## How crystals of space group I4_1/a compare in elastic constant C11, Poisson's ratio and lattice parameter a

The table below lists the elastic constant C11, Poisson's ratio and lattice parameter a of 20 crystals of space group I4_1/a, all calculated with PET-OMAD-S in UPET.

```
crystal  C11 (GPa)  Poisson's ratio   a (Å)
SrMoO4         116           0.2980  5.3819
HfSiO4         453           0.2998  4.7125
NaReO4          47           0.3021  5.3979
ZrSiO4         428           0.3029  4.7347
RbTcO4          29           0.3125  5.8238
HfGeO4         419           0.3176  4.8445
ZrGeO4         396           0.3192  4.8664
BiVO4          200           0.3363  5.1094
NiAu2O4        280           0.3413  5.4640
VPO4           373           0.3438  4.5411
SrWS4           59           0.3438  6.2454
BiAsO4         201           0.3502  5.1184
InAsO4         285           0.3504  4.8694
WPbO4          106           0.3523  5.4635
SrMoS4          56           0.3584  6.1920
WPbS4           63           0.3645  6.1813
CaMoSe4         59           0.3649  6.3343
SrWSe4          50           0.3693  6.4871
WPbSe4          57           0.3799  6.4180
BiPO4          216           0.3803  4.9115
```

As a rule, though not without exceptions, the elastic constant C11 is lower where the lattice parameter a is larger. The rule does not hold for every pair. SrWS4 has a larger lattice parameter a than NaReO4 (6.2454 Å against 5.3979 Å), yet a higher elastic constant C11 (59 GPa against 47 GPa). RbTcO4 has the lowest elastic constant C11 in the set, 29 GPa, while that of HfSiO4 is the highest, at 453 GPa.